Calculated values: formation energy and net spin moment per atom of crystals of space group Cmmm

For 7 crystals of space group Cmmm, the formation energy and net spin moment per atom given below were calculated with r2SCAN using VASP.

| crystal | formation energy (eV/atom) | net moment per atom (μB) |
|---|---|---|
| HfTi2MoO8 | -3.13 | 0.17 |
| Sr4TiRuO8 | -2.90 | 0.14 |
| Ca4TiRuO8 | -2.88 | 0.14 |
| Ba4TiRuO8 | -2.84 | 0.14 |
| Nb3MoO8 | -2.65 | 0.22 |
| TiNbRu2O8 | -2.17 | 0.25 |
| Mn2Ni9Pt | -0.16 | 1.19 |

In most pairs of crystals, the one whose net spin moment per atom is larger also has the higher formation energy. One departure from the trend concerns HfTi2MoO8 and Ca4TiRuO8. The net spin moment per atom is 0.17 μB for HfTi2MoO8 and 0.14 μB for Ca4TiRuO8, while the formation energy is -3.13 eV/atom and -2.88 eV/atom respectively, so the formation energy of HfTi2MoO8 is lower. A mean net spin moment per atom of 0.17 μB applies to the 4 crystals that contain ruthenium, while the rest average 0.53 μB.